Tabulated maximum atomic spin moment, substitution energy and distance to the site's neighbours of point defects in crystals that contain rhodium

The following table contains calculated values of the maximum atomic spin moment, substitution energy and distance to the site's neighbours for 7 point defects in crystals that contain rhodium. The calculations were performed in VASP with PBEsol.

| crystal | crystal structure | defect | max. spin moment of an atom (μB) | substitution energy (eV) | mean distance to neighbours (Å) |
|---|---|---|---|---|---|
| Al4RhIr | P4/mmm | Mn-doped, cell of 24 atoms | 0.7 | 1.384 | 2.5412 |
| Rh3Pb2Se2 | R-3m | Mn-doped, cell of 28 atoms | 4.3 | 1.053 | 2.8932 |
| LiRh2As | Heusler | Co-doped, cell of 32 atoms | 0.7 | 0.658 | 2.4744 |
| Al4CuRh | I422 | Mn-doped, cell of 24 atoms | 1.7 | 0.473 | 2.5197 |
| FeRh | CsCl type | Ir-doped, cell of 32 atoms | 3.1 | 0.159 | 2.5654 |
| CoRh | R-3m | Cu-doped, cell of 32 atoms | 1.8 | 0.098 | 2.6080 |
| Rh | fcc | Mn-doped, cell of 27 atoms | 2.6 | −0.506 | 2.6455 |

A tendency is apparent: where the maximum atomic spin moment is larger, the distance to the site's neighbours is usually larger as well. This does not hold for Mn-doped Al4CuRh and Mn-doped Al4RhIr. The maximum atomic spin moment is 1.7 μB for Mn-doped Al4CuRh and 0.7 μB for Mn-doped Al4RhIr, whereas the distance to the site's neighbours is 2.5197 Å for Mn-doped Al4CuRh and 2.5412 Å for Mn-doped Al4RhIr, so that the distance to the site's neighbours of Mn-doped Al4CuRh is smaller. Of the crystals in the table, Mn-doped Rh3Pb2Se2 has the largest distance to the site's neighbours, at 2.8932 Å, and Co-doped LiRh2As has the smallest, at 2.4744 Å. Defect energies are stated for neutral defects, with atoms exchanged with the pure elements.